Calculations with PBE, run in Quantum ESPRESSO, provide the maximum atomic spin moment and maximum gap near the Fermi level of the 9 point defects in crystals that contain oxygen listed below.

| crystal | crystal structure | defect | max. spin moment of an atom (μB) | max. gap near the Fermi level (eV) |
|---|---|---|---|---|
| TiSi2O6 | C222 | Ga-doped, cell of 36 atoms | 0.103 | 3.95 |
| MgSiO3 | R32 | Al-doped, cell of 40 atoms | 0.109 | 4.89 |
| MgO | R-3m | P-doped, −2.4% biaxial strain in the (111) plane, cell of 32 atoms | 0.316 | 3.03 |
| MgGeO3 | C2/c | 25% Li | 0.343 | 2.36 |
| BaZrO3 | cubic perovskite | 8.33% As | 0.346 | 2.12 |
| ZnIn2O4 | spinel | In vacancy, cell of 27 atoms | 0.401 | 0.88 |
| TiWBi2O8 | C2 | Bi vacancy (site 1 of 2), cell of 23 atoms | 0.421 | 1.98 |
| SrZrO3 | cubic perovskite | 8.33% N | 0.464 | 2.77 |
| Li4CoCuO4 | P2/m | Co-on-Cu antisite, cell of 40 atoms | 1.041 | 0.21 |

As a rule, those crystals whose maximum gap near the Fermi level is larger have a maximum atomic spin moment that is smaller. Not every pair follows the trend. SrZrO3 with 8.33% N, whose maximum gap near the Fermi level is larger than that of BaZrO3 with 8.33% As (2.77 eV versus 2.12 eV), has a maximum atomic spin moment of 0.464 μB, which is larger than the 0.346 μB found for BaZrO3 with 8.33% As. The maximum gap near the Fermi level is largest for Al-doped MgSiO3, with 4.89 eV, and smallest for the Co-on-Cu antisite in Li4CoCuO4, with 0.21 eV.